# Results for crystals of space group C2/m that contain oxygen: minimum optical phonon frequency, formation energy and maximum zone-centre phonon frequency without LO shift

Here we report calculated minimum optical phonon frequency, formation energy and maximum zone-centre phonon frequency without LO shift for 8 crystals of space group C2/m that contain oxygen. All values come from PBE calculations run in the unnamed code.

| crystal | min. optical phonon at Γ (cm⁻¹) | formation energy (eV/atom) | max. phonon at Γ, no LO shift (cm⁻¹) |
|---|---|---|---|
| InAgO | −44 | −0.3200 | 492.9 |
| LiInO | −174 | −1.0579 | 627.1 |
| Sr4VAlO8 | −330 | −2.8110 | 690.5 |
| KSn2BiO6 | −49 | −1.4086 | 690.6 |
| Ga2O3 | 104 | −1.8241 | 709.8 |
| Zr3HfO8 | 88 | −3.3914 | 752.4 |
| HfTiO4 | −158 | −3.2167 | 760.4 |
| ZnSiO3 | 105 | −2.0257 | 878.9 |

Of all the entries, InAgO reaches the highest formation energy (−0.3200 eV/atom), while Zr3HfO8 has the lowest formation energy (−3.3914 eV/atom). Crystals with a higher maximum zone-centre phonon frequency without LO shift mostly show a lower formation energy, although not every pair need follow this. Ga2O3 and Sr4VAlO8 run against this pattern. Ga2O3 has the higher maximum zone-centre phonon frequency without LO shift (709.8 cm⁻¹ vs. 690.5 cm⁻¹), and still its formation energy, −1.8241 eV/atom, is higher than the −2.8110 eV/atom found for Sr4VAlO8. Although their maximum zone-centre phonon frequency without LO shift is nearly identical, 690.5 cm⁻¹ for Sr4VAlO8 and 690.6 cm⁻¹ for KSn2BiO6, the two differ clearly in formation energy, with −2.8110 eV/atom and −1.4086 eV/atom.

Where the table shows a negative phonon frequency, that frequency is in fact imaginary, and the structure is not stable in the form computed here.